Calculated values of bulk modulus, longitudinal speed of sound, transverse speed of sound and shear modulus are given for 14 crystals that contain arsenic. The calculations used SevenNet-l3i5 in SevenNet.

```
crystal,structure,bulk modulus (GPa),longitudinal speed of sound (km/s),transverse speed of sound (km/s),shear modulus (GPa)
Al6AsN5,P31m,163,8.8,4.766,79
TaAs,I4_1md,189,4.9,2.455,72
Li6SbAsO8,P2,94,6.5,3.778,58
Ni5GeAs,P4/mmm,163,5.2,2.476,52
Pb2Sb3AsO12,P312,95,4.8,2.553,43
Al5AsP4,R3m,83,7.2,3.886,39
LiZnAs,half-Heusler,53,4.5,2.588,31
Al2In4As3P3,P3m1,59,4.7,2.603,30
AlGa4As4N,I-4m2,66,4.6,2.353,27
Ga4In2SbAs4P,Pm,53,4.2,2.310,27
Ga4In4SbAs6P,Pm,50,4.0,2.188,25
Al5InSb2As4,C222,58,4.7,2.447,24
BaCoCuAs2,I-4m2,58,3.5,1.646,18
Ga2In3Sb3As2,Cm,42,3.5,1.800,17
```

On the whole, the shear modulus rises with the bulk modulus. For AlGa4As4N and LiZnAs the order is different: AlGa4As4N has the higher bulk modulus (66 GPa versus 53 GPa), while its shear modulus (27 GPa) is lower than that of LiZnAs (31 GPa). Crystals that contain indium (5 in the table) average 52 GPa in bulk modulus, and the rest 107 GPa. Values of bulk modulus range from 42 GPa for Ga2In3Sb3As2 to 189 GPa for TaAs.